For this part of the report, 9 crystals of space group P6_422 were calculated with PBEsol in VASP, and their density and band gap are given in the table.

```
crystal	density (g/cm³)	band gap (eV)
AlPO4	2.3	5.49
TaAg2	12.9	0.00
ZnS	4.7	1.55
VGe2	7.6	0.00
ZnTe	6.4	0.45
ZnSe	5.9	0.63
VSi2	4.8	0.00
TaAl2	7.9	0.00
FePO4	2.6	1.00
```

The series ZnS 1.55 eV, ZnSe 0.63 eV, ZnTe 0.45 eV replaced one element by the member below it in the same group, and each replacement lowered the band gap. Crystals with a higher density tended to have a smaller band gap. This did not hold for ZnTe and VSi2. The density of ZnTe was higher, 6.4 g/cm³ against 4.8 g/cm³, yet its band gap was larger, 0.45 eV against 0.00 eV.